### Calculated maximum gap near the Fermi level and defect formation energy of selenium vacancies

For each of 9 selenium vacancies, the maximum gap near the Fermi level and defect formation energy were calculated with PBEsol using VASP 6.6.1 and are given in the table below.

```
crystal      crystal structure                                                defect  max. gap near the Fermi level (eV)  defect formation energy (eV)
In2CdSe4                 P-42m                          Se vacancy, cell of 27 atoms                                 1.2                          2.02
MgZnSe2                   P3m1            Se vacancy (site 4 of 6), cell of 35 atoms                                 1.3                          3.66
Zn3Hg2Se3S2                R3m  Se vacancy (next to 1 Hg and 3 Zn), cell of 29 atoms                                 0.2                          2.27
Ga4SnSe7                    Pc            Se vacancy (site 6 of 7), cell of 23 atoms                                 0.4                          2.13
Cd3SeS2                     Cm            Se vacancy (site 1 of 2), cell of 35 atoms                                 1.4                          2.46
Al2Se3                      Cc            Se vacancy (site 1 of 3), cell of 29 atoms                                 1.8                          0.64
Ga6TeSe5                     –     Se vacancy (site 3 of 3), sheet, cell of 35 atoms                                 0.8                          2.90
Cd6TeSe5                    Cm            Se vacancy (site 3 of 5), cell of 23 atoms                                 0.8                          2.57
BiSb3Se6                     –     Se vacancy (site 1 of 6), sheet, cell of 19 atoms                                 0.3                          1.43
```

The maximum gap near the Fermi level ranges from 0.2 eV for the Se vacancy in Zn3Hg2Se3S2 to 1.8 eV for the Se vacancy in Al2Se3. The maximum gap near the Fermi level does not follow the defect formation energy in any clear way here. Conventions: neutral defects, atoms exchanged with the pure elements.